The 11 crystals of three elements in the table are listed with their basal-plane phonon-limited hole mobility at 300 K and c-axis phonon-limited electron mobility at 300 K. These were obtained from calculations with r2SCAN+D3(BJ) in VASP. For the mobility, the bands were fitted to HSE06 in VASP, and the electron–phonon couplings come from a GGA in Quantum ESPRESSO.

<table>
<tr><th>crystal</th><th>basal-plane phonon-limited hole mobility at 300 K (cm²/(V s))</th><th>c-axis phonon-limited electron mobility at 300 K (cm²/(V s))</th></tr>
<tr><td>Ga2SeS (R3m)</td><td>27.4</td><td>104.3</td></tr>
<tr><td>WTeS (R3m)</td><td>207.4</td><td>279.7</td></tr>
<tr><td>Al2TeSe (R3m)</td><td>38.3</td><td>47.6</td></tr>
<tr><td>MoSeS (R3m)</td><td>254.4</td><td>113.4</td></tr>
<tr><td>In2SeS (R3m)</td><td>30.0</td><td>909.7</td></tr>
<tr><td>ZrSeS (P3m1)</td><td>90.9</td><td>15.7</td></tr>
<tr><td>GeSiC2 (P-6m2)</td><td>91.5</td><td>50.9</td></tr>
<tr><td>AlH2N (P3m1)</td><td>25.7</td><td>9.4</td></tr>
<tr><td>Al2SeS (R3m)</td><td>6.9</td><td>106.8</td></tr>
<tr><td>In2TeSe (R3m)</td><td>90.3</td><td>1964.2</td></tr>
<tr><td>InH2N (P3m1)</td><td>19.4</td><td>125.3</td></tr>
</table>

Sorting by the basal-plane phonon-limited hole mobility at 300 K does not give any clear pattern in the c-axis phonon-limited electron mobility at 300 K. With basal-plane phonon-limited hole mobility at 300 K values of 91.5 cm²/(V s) and 90.3 cm²/(V s), GeSiC2 and In2TeSe are nearly alike in this respect, yet their c-axis phonon-limited electron mobility at 300 K is 50.9 cm²/(V s) and 1964.2 cm²/(V s), respectively.